Mean nearest-neighbour distance and band gap across crystals of space group I-4 that contain oxygen

Take 11 crystals of space group I-4 that contain oxygen. Their mean nearest-neighbour distance and band gap, as listed below, were obtained from PBE calculations in GPAW. One column is different. The mean atomic mass comes from the formula, not from the calculations.

```
crystal     mean nearest-neighbour distance (Å)  mean atomic mass (u)  band gap (eV)
SiCO4                                    1.4371                    17           6.82
SiO2                                     1.6347                    20           5.67
YNbSi2O8                                 1.7542                    30           2.71
SrCaTiSnO6                               2.0953                    39           2.88
LuYV2O8                                  1.8402                    41           2.56
ScZr2TaO8                                2.0141                    45           3.65
Cr2AgBiO8                                1.8096                    46           1.35
LaLuNb2O8                                1.9612                    52           3.96
Ba2WTeO8                                 1.9777                    60           3.10
BaSrSnPbO6                               2.2207                    65           0.53
SrZrHfPbO6                               2.2090                    66           3.39
```

Put the mean atomic mass next to the mean nearest-neighbour distance. Where the mean atomic mass is higher, the mean nearest-neighbour distance is mostly larger as well. Cr2AgBiO8 and SrCaTiSnO6 break the pattern. The mean atomic mass of Cr2AgBiO8 is higher: 46 u against 39 u. But its mean nearest-neighbour distance is smaller: 1.8096 Å against 2.0953 Å.

Measured band gaps are usually larger than those calculated with PBE.